## Computed density of states near the Fermi level, substitution energy and distance to the site's neighbours for point defects in crystals that contain hafnium

This table brings together 13 point defects in crystals that contain hafnium and their density of states near the Fermi level, substitution energy and distance to the site's neighbours. The numbers come from PBE+D3(BJ) calculations run in VASP 6.6.1.

| crystal | crystal structure | defect | DOS within 0.4 eV of the Fermi level (states/eV per atom) | substitution energy (eV) | mean distance to neighbours (Å) |
|---|---|---|---|---|---|
| HfW3S8 | P-6m2 | Sb-doped, cell of 36 atoms | 0.199 | 4.4 | 2.6233 |
| Hf3Ta2Se4S6 | P3m1 | As-doped, cell of 45 atoms | 0.344 | 2.0 | 2.6735 |
| Hf2Te3Se | P3m1 | P-doped, cell of 24 atoms | 0.408 | 1.2 | 2.5646 |
| HfReSe2S2 | P-6m2 | Br-doped, cell of 24 atoms | 0.531 | 1.2 | 2.7195 |
| HfTiSe2S2 | Pm | N-doped, cell of 24 atoms | 0.180 | 1.0 | 1.9932 |
| HfTiSn2S8 | Cm | Bi-doped, cell of 24 atoms | 0.182 | 0.9 | 2.6810 |
| HfPtTeSe3 | P3m1 | Ti-doped, cell of 24 atoms | 0.299 | 0.8 | 2.6189 |
| HfWTe2S2 | P-6m2 | As-doped, cell of 24 atoms | 0.492 | 0.7 | 2.5358 |
| HfTe2 | CdI2 type | Ti-doped, cell of 27 atoms | 0.318 | 0.5 | 2.7995 |
| Hf2SnTe6 | P-3m1 | Bi-doped, cell of 36 atoms | 0.389 | 0.3 | 3.0371 |
| HfTeS | P3m1 | Cl-doped, cell of 27 atoms | 0.265 | 0.3 | 2.6743 |
| HfTiTe2Se2 | P2/m | Br-doped, cell of 24 atoms | 0.357 | -0.3 | 2.7617 |
| HfTeSe | P3m1 | S-doped, cell of 27 atoms | 0.219 | -0.5 | 2.5293 |

In this table, the substitution energy and the distance to the site's neighbours show no clear relation to each other. The substitution energy ranges from -0.5 eV for S-doped HfTeSe up to 4.4 eV for Sb-doped HfW3S8.